The following table gives outward shift of the neighbours and maximum shift of a host atom for each of 9 gallium vacancies in crystals that contain oxygen, as calculated at the PBEsol level in VASP.

| crystal | crystal structure | defect | mean outward shift of neighbours (Å) | max. shift of a host atom (Å) |
|---|---|---|---|---|
| ZnGa2O4 | spinel | Ga vacancy, cell of 27 atoms | 0.17 | 0.19 |
| Sr2VGaO6 | Fm-3m | Ga vacancy, cell of 39 atoms | 0.07 | 0.09 |
| MgGaInO4 | R3m | Ga vacancy, cell of 27 atoms | 0.14 | 0.40 |
| Na2AlGaO4 | Pc | Ga vacancy, cell of 31 atoms | 0.19 | 0.33 |
| ScAlGa2O6 | R3 | Ga vacancy (site 2 of 2), cell of 39 atoms | 0.19 | 0.23 |
| GaBO3 | R-3c | Ga vacancy, cell of 39 atoms | 0.13 | 0.14 |
| GaInAg2O4 | P2/m | Ga vacancy, cell of 31 atoms | 0.32 | 0.38 |
| ScZnGaO4 | R3m | Ga vacancy, cell of 27 atoms | 0.22 | 0.82 |
| Ga2CuAgO4 | P-6m2 | Ga vacancy, cell of 31 atoms | 0.13 | 0.17 |

The maximum shift of a host atom and the outward shift of the neighbours tend to rise together: a larger maximum shift of a host atom usually comes with a larger outward shift of the neighbours. Against this trend, the Ga vacancy in MgGaInO4 has a larger maximum shift of a host atom than the Ga vacancy in ScAlGa2O6 (0.40 Å versus 0.23 Å), and still the outward shift of the neighbours of the Ga vacancy in MgGaInO4 is smaller: 0.14 Å against 0.19 Å. The outward shift of the neighbours ranges from 0.07 Å for the Ga vacancy in Sr2VGaO6 to 0.32 Å for the Ga vacancy in GaInAg2O4.